Each of the 14 point defects in crystals that contain mercury in the table has its change in volume per atom and distance to the site's neighbours listed, as calculated with PBEsol in CP2K.

```
crystal       crystal structure                                           defect  change in volume (%)  mean distance to neighbours (Å)
HgTe                zinc blende                        B-doped, cell of 32 atoms                -3.056                             2.36
Hg2TeSe                     R3m                       Zn-doped, cell of 28 atoms                -1.670                             2.60
Cd3Hg3SeS5                 P3m1                                           20% Bi                 5.943                             2.93
CdHgPI                     Pmm2                                         12.5% Al                -0.274                             2.35
CdHg5Te6                     P1                                         8.33% Bi                -1.029                             2.96
HgS                 zinc blende                                         12.5% Cl                 3.725                             2.85
CdHg4Te5                  I-4m2                       Bi-doped, cell of 30 atoms                 2.554                             3.07
Cd3Hg3Te4Se2                 Cm                       Cl-doped, cell of 24 atoms                 2.366                             2.98
HgZnTe2                     R3m                       Ga-doped, cell of 28 atoms                 1.257                             2.79
CdHgTeS                   P-4m2                                           25% Ga                -1.164                             2.52
CdHg2Te3                     C2                                         8.33% Bi                 0.037                             2.84
CdHgTeSe                   Pmm2                                         12.5% Sb                -0.189                             2.75
ZnCdHg4Se6                   Cm                                          4.17% P                -0.765                             2.44
ZnHgSeS                    Pmm2  12.5% Cl, +3% biaxial strain in the (001) plane                 1.291                             2.77
```

No crystal here exceeds the distance to the site's neighbours of Bi-doped CdHg4Te5, which is 3.07 Å, and none falls below that of CdHgPI with 12.5% Al, which is 2.35 Å. In most pairs, the crystal with the larger distance to the site's neighbours also has the larger change in volume per atom. CdHg5Te6 with 8.33% Bi and ZnHgSeS with 12.5% Cl go against this. The distance to the site's neighbours is 2.96 Å for CdHg5Te6 with 8.33% Bi and 2.77 Å for ZnHgSeS with 12.5% Cl, while the change in volume per atom is -1.029 % for CdHg5Te6 with 8.33% Bi and 1.291 % for ZnHgSeS with 12.5% Cl, so CdHg5Te6 with 8.33% Bi has the smaller change in volume per atom despite its larger distance to the site's neighbours. HgS with 12.5% Cl and CdHg2Te3 with 8.33% Bi have nearly the same distance to the site's neighbours (2.85 Å and 2.84 Å) but clearly different changes in volume per atom: 3.725 % and 0.037 %.